**Table of band gap, mean nearest-neighbour distance, electron affinity and surface energy for films with (010) faces**

For 18 films with (010) faces, the table gives the band gap, mean nearest-neighbour distance, electron affinity and surface energy as calculated in GPAW at the PBE level.

| crystal | crystal structure | film | band gap (eV) | mean nearest-neighbour distance (Å) | electron affinity (eV) | surface energy (J/m²) |
|---|---|---|---|---|---|---|
| BaCl2(010) | Pnma | 7.1 Å | 5.2 | 3.032 | 2.16 | 0.246 |
| YScInN3(010) | Imm2 | 7.1 Å | 1.2 | 2.292 | 2.68 | 0.915 |
| YTaO4(010) | P2/c | 5.5 Å | 4.7 | 1.954 | 2.96 | 0.530 |
| Zn2BeTeS2(010) | Imm2 | 7.8 Å | 1.5 | 2.283 | 3.33 | 0.374 |
| KCdCl3(010) | Pnma | 8.1 Å | 3.7 | 2.613 | 3.49 | 0.159 |
| Al2AsP(010) | Cm | 4.0 Å | 2.1 | 2.343 | 3.73 | 0.628 |
| ZrHfO4(010) | Cmmm | 6.9 Å | 3.7 | 2.004 | 3.76 | 0.719 |
| ZrGeO4(010) | P2_1/m | 7.4 Å | 3.3 | 1.860 | 3.76 | 0.568 |
| Zn4TeSeS2(010) | Cm | 10.1 Å | 1.9 | 2.376 | 3.77 | 0.283 |
| Ga3AlAs4(010) | Cm | 8.1 Å | 1.4 | 2.462 | 3.84 | 0.512 |
| LiAg3Br4(010) | C2/m | 8.2 Å | 2.0 | 2.602 | 3.98 | 0.009 |
| InCuSeS(010) | Cc | 4.0 Å | 1.4 | 2.364 | 4.04 | 0.279 |
| AlGa2SbAs2(010) | Imm2 | 12.5 Å | 0.7 | 2.520 | 4.07 | 0.546 |
| Sc2GeTe3Se(010) | Imm2 | 8.8 Å | 0.5 | 2.722 | 4.08 | 0.298 |
| BaAg2SnSe4(010) | I222 | 7.7 Å | 1.5 | 2.640 | 4.09 | 0.142 |
| SnS(010) | Pnma | 6.0 Å | 0.9 | 2.508 | 4.25 | 0.382 |
| Si3GeC4(010) | Cm | 5.7 Å | 0.5 | 1.721 | 4.34 | 1.002 |
| Ge2SiN4(010) | P2_1/m | 7.6 Å | 0.8 | 1.761 | 5.05 | 2.128 |

Of all entries, Ge2SiN4(010) has the largest electron affinity (5.05 eV) and BaCl2(010) the smallest electron affinity (2.16 eV). There is a tendency for the electron affinity to be smaller when the band gap is larger. LiAg3Br4(010) and YScInN3(010) go against this tendency. LiAg3Br4(010) has the larger band gap (2.0 eV against 1.2 eV), yet its electron affinity is larger: 3.98 eV against 2.68 eV. The mean electron affinity is 4.31 eV among the 4 crystals that contain germanium and 3.58 eV among the rest.